**Films that contain oxygen: minimum direct gap, electron affinity and ionisation energy**

I ran PBEsol+U calculations in SIESTA on 13 films that contain oxygen, and the table below collects their minimum direct gap, electron affinity and ionisation energy. I used structures that had already been relaxed with PBEsol.

```
crystal           crystal structure    film  minimum direct gap (eV)  electron affinity (eV)  ionisation energy (eV)
AlCuO2(100)                  Pna2_1   7.8 Å                      1.9                     4.1                     5.7
BaSrTiSnO6(100)                 I-4  11.3 Å                      2.5                     3.5                     5.9
TiSnO4(100)                  Pmn2_1   7.7 Å                      1.4                     4.5                     6.0
TiO2(001)                  I4_1/amd  11.9 Å                      2.1                     4.2                     5.8
TiGe2O6(001)                     C2  17.3 Å                      3.9                     4.2                     8.0
Cu2O(111)                     Pn-3m   4.9 Å                      1.1                     4.5                     5.6
ScInCu2O4(010)                 C2/m   8.1 Å                      1.0                     3.6                     4.5
ZrTiO4(010)                    P2/c  15.4 Å                      3.5                     4.4                     7.8
MgTi2O5(001)                   Cmcm  10.0 Å                      3.1                     3.1                     5.8
Cs2CuAuO2(010)                 C2/m   5.8 Å                      1.5                     0.5                     2.1
TiSiO4(100)                    Cmmm  12.5 Å                      1.6                     6.1                     7.7
AlInCu2O4(11-20)              P-3m1   7.7 Å                      0.6                     4.2                     4.8
HfTiO4(100)                  Pmn2_1   7.8 Å                      4.2                     3.1                     7.3
```

I find the largest minimum direct gap for HfTiO4(100) (4.2 eV) and the smallest for AlInCu2O4(11-20) (0.6 eV). I see a tendency for a higher ionisation energy to go with a larger minimum direct gap. It is not without exceptions. Compare TiSiO4(100) with MgTi2O5(001): TiSiO4(100) has the higher ionisation energy (7.7 eV versus 5.8 eV), but a minimum direct gap (1.6 eV) that is smaller than that of MgTi2O5(001) (3.1 eV). The crystals that contain titanium, 8 in number, average 2.8 eV in minimum direct gap, while the rest average 1.2 eV.